**Table of surface energy and work function for films with (11-20) faces**

Calculated quantities: surface energy and work function. Set: 7 films with (11-20) faces. Method: PBE. Program: CP2K 2026.2.

```
crystal            crystal structure   film  surface energy (J/m²)  work function (eV)
ScSb3Te2Se(11-20)                R3m  4.2 Å                    0.0               4.438
CrCuS2(11-20)                    R3m  3.5 Å                    0.4               4.923
LaNiSnH2(11-20)             P6_3/mmc  6.7 Å                    1.1               3.689
VNiF(11-20)                      R3m  5.2 Å                    1.2               4.296
YInN2(11-20)                    R-3m  5.2 Å                    1.9               3.651
TaC(11-20)                  P6_3/mmc  7.4 Å                    2.5               4.132
HfTaNb2C3(11-20)                 R3m  6.3 Å                    3.0               3.652
```

A larger work function is mostly accompanied by a lower surface energy. The tendency does not hold for CrCuS2(11-20) compared with ScSb3Te2Se(11-20). Although the work function of CrCuS2(11-20) is larger (4.923 eV against 4.438 eV), its surface energy, 0.4 J/m², is higher than the 0.0 J/m² of ScSb3Te2Se(11-20). Of all entries, HfTaNb2C3(11-20) has the highest surface energy, 3.0 J/m², and ScSb3Te2Se(11-20) the lowest, 0.0 J/m².